This table contains 16 crystals of space group C2/m that contain carbon. Their densities of states near the Fermi level were computed in VASP with r2SCAN. The structures used here were not relaxed with the same method. They had been relaxed with PBEsol first. The mean atomic mass is listed for reference. It was not computed. It is fixed by the formula.

```
crystal      DOS within 0.2 eV of the Fermi level (states/eV per atom)  mean atomic mass (u)
TaWC2                                                             0.32                    97
ZrTiMo2C4                                                         0.32                    47
Ta2V2CN3                                                          0.42                    65
Ta2Ru2CN3                                                         0.41                    77
HfTiNb2C4                                                         0.30                    58
Ti2Ta2Nb2C3                                                       0.39                    75
Ta2Cr2CN3                                                         0.36                    65
Zr5C2N3                                                           0.26                    52
Ta2Nb2CN3                                                         0.30                    75
Ta2Mo2CN3                                                         0.21                    76
ZrTi2CrC4                                                         0.29                    36
Ti4CN3                                                            0.35                    31
TiTa4VC4                                                          0.25                    87
Zr4CN3                                                            0.28                    52
TiTa2VC4                                                          0.40                    64
Zr5CN4                                                            0.29                    52
```

For Ta2V2CN3 the density of states near the Fermi level is 0.42 states/eV per atom. No crystal in the table goes above that. For Ta2Mo2CN3 it is 0.21 states/eV per atom, and none goes below. Look at the mean atomic mass and density of states near the Fermi level columns side by side. No clear trend appears in this set. A similar mean atomic mass does not mean a similar density of states near the Fermi level. Ta2Ru2CN3 and Ta2Mo2CN3 show this. The mean atomic mass is 77 u against 76 u, but the density of states near the Fermi level is 0.41 states/eV per atom against 0.21 states/eV per atom.